## Crystals of space group Cm that contain antimony: formation energy and mean nearest-neighbour distance

For 11 crystals of space group Cm that contain antimony, the formation energy and mean nearest-neighbour distance were calculated with PBEsol, using VASP 6.6.1, and are given in the following table. The column of mean atomic masses does not derive from the calculations. It follows from the composition given by the formula.

| crystal | mean atomic mass (u) | formation energy (eV/atom) | mean nearest-neighbour distance (Å) |
|---|---|---|---|
| Al3In3Sb2As2P2 | 73.39 | -0.229 | 2.4968 |
| Ga5InSb6 | 99.50 | -0.093 | 2.6559 |
| AlGa2BSb4 | 83.03 | 0.098 | 2.4679 |
| Cu3Sn2Sb2 | 95.94 | 0.017 | 2.6729 |
| Al5InSbAs3P2 | 54.85 | -0.346 | 2.4409 |
| AlGa3SbPN2 | 52.11 | -0.187 | 2.0664 |
| Ga3In2SbAs4 | 86.03 | -0.214 | 2.5035 |
| InSb3Te4Se2 | 114.84 | -0.199 | 2.8775 |
| Ga2SbP | 73.05 | -0.181 | 2.4388 |
| Ge2Sb2Te5 | 114.09 | -0.060 | 2.8486 |
| Al3SbAs2 | 58.76 | -0.305 | 2.4945 |

Of all crystals listed, InSb3Te4Se2 has the largest mean nearest-neighbour distance (2.8775 Å) and AlGa3SbPN2 the smallest (2.0664 Å). Crystals with a higher mean atomic mass tend to have a larger mean nearest-neighbour distance as well. Of Ga5InSb6 and Cu3Sn2Sb2, it is Ga5InSb6 that has the higher mean atomic mass (99.50 u, against 95.94 u for Cu3Sn2Sb2). Its mean nearest-neighbour distance, however, is smaller: 2.6559 Å against 2.6729 Å.